Crystals of four elements: calculated Poisson's ratio and density

Here we give the Poisson's ratio and density for 8 crystals of four elements. These are calculated values, obtained with MACE-MPA-0 in MACE 0.3.16. Whether all of these crystals can be made is not something calculations of this kind can answer. Some of them exist only on paper.

| crystal | structure | Poisson's ratio | density (g/cm³) |
|---|---|---|---|
| Al5GaP3N3 | Cm | 0.3243 | 3.122 |
| Al2Ga4PN5 | P3m1 | 0.2688 | 4.726 |
| K2Si2Pb2O7 | P-3 | 0.2801 | 4.843 |
| AlGa2InSe6 | Cm | 0.3246 | 5.099 |
| MgZn6CdO8 | Cm | 0.3655 | 5.294 |
| GaIn2Cu3O6 | P-3m1 | 0.3543 | 6.050 |
| LaNbPb2O6 | C2/m | 0.3266 | 7.745 |
| NiPd3Pt2Ge3 | Pm | 0.3921 | 12.108 |

- Crystals with a higher Poisson's ratio tend to have a higher density as well, though not without exceptions.
- The trend has exceptions. MgZn6CdO8 has a higher Poisson's ratio than LaNbPb2O6 (0.3655 against 0.3266), yet its density, 5.294 g/cm³, is lower than that of LaNbPb2O6, 7.745 g/cm³.
- Although the Poisson's ratio of Al5GaP3N3 (0.3243) is close to that of LaNbPb2O6 (0.3266), their density differs clearly, at 3.122 g/cm³ and 7.745 g/cm³.